For 17 crystals of space group Pm we calculated the volume per atom and formation energy with PBEsol in VASP 6.6.1, and the table collects the results.

| crystal | volume per atom (Å³) | formation energy (eV/atom) |
|---|---|---|
| Ba2Sc4ZrNbO12 | 12.5 | -3.2125 |
| Ta2NbPO2 | 13.3 | -1.2832 |
| Mg3ZnTe2SeS | 27.4 | -0.8898 |
| Zn4CdHgS6 | 21.1 | -0.6562 |
| Al2AsN | 15.8 | -0.6092 |
| Ru4Si3Ge | 13.6 | -0.5138 |
| NiPt4W2Si5 | 14.5 | -0.4539 |
| Zn3Pd3GeSn | 15.3 | -0.3376 |
| Al2GaIn2As2P3 | 23.2 | -0.3288 |
| GaInP2 | 22.6 | -0.2769 |
| Co2NiPtB4 | 8.4 | -0.2668 |
| Ga6In6Sb2AsP9 | 24.1 | -0.2167 |
| In2AsP | 26.8 | -0.1930 |
| GaIn2SbAsP | 27.4 | -0.1196 |
| SiSn5N8 | 15.2 | 0.0106 |
| Co6Pd3Ir | 12.3 | 0.1101 |
| CoCu4Ag | 12.1 | 0.1648 |

The formation energy spans from -3.2125 eV/atom for Ba2Sc4ZrNbO12 up to 0.1648 eV/atom for CoCu4Ag. Knowing the volume per atom of a crystal here doesn't let you guess its formation energy. There is no clear pattern between them. For Ba2Sc4ZrNbO12 and Co6Pd3Ir the volume per atom is almost equal, 12.5 Å³ versus 12.3 Å³. The formation energy is not: -3.2125 eV/atom versus 0.1101 eV/atom.